For 13 crystals that contain platinum, formation energy and mean nearest-neighbour distance were calculated with PBEsol in GPAW and are tabulated below. The mean atomic mass is taken from the formula rather than computed.

```
crystal	mean atomic mass (u)	formation energy (eV/atom)	mean nearest-neighbour distance (Å)
Sr2Pd3Pt (R-3m)	114.9	-0.67	2.9000
La2AlPt3 (R-3m)	148.3	-1.04	2.8014
Ta3Pt5W2 (P4/mmm)	188.6	-0.45	2.7630
Ti2Pt (Immm)	96.9	-0.30	2.7149
PtSi (CsCl type)	111.6	-0.28	2.6412
ZnNiAuPt (F-43m)	129.0	-0.17	2.6237
PdPtGe (Pm)	124.7	-0.50	2.5056
PdPtSiGe (P4mm)	100.6	-0.51	2.4769
CoNi3Pt8 (Pm-3m)	149.6	0.28	2.4644
TiPd2PtSi4 (Pm)	71.0	-0.58	2.4608
Ti3Co2PtSi2Ge (Amm2)	65.0	-0.83	2.3998
CoPtIr2Si4 (Pm)	93.8	-0.70	2.3618
K2PtC2 (P-3m1)	59.5	-0.03	2.0929
```

A larger mean nearest-neighbour distance mostly goes with a higher mean atomic mass. Compared with CoNi3Pt8, Ti2Pt has a larger mean nearest-neighbour distance (2.7149 Å, 2.4644 Å) and still a lower mean atomic mass (96.9 u, 149.6 u). Of all entries, Sr2Pd3Pt has the largest mean nearest-neighbour distance, at 2.9000 Å, and K2PtC2 the smallest, at 2.0929 Å. Although CoNi3Pt8 and TiPd2PtSi4 nearly match in mean nearest-neighbour distance (2.4644 Å against 2.4608 Å), their mean atomic masses are clearly apart, 149.6 u against 71.0 u. Calculations of this kind do not show whether all of these crystals can be made, and some exist only on paper.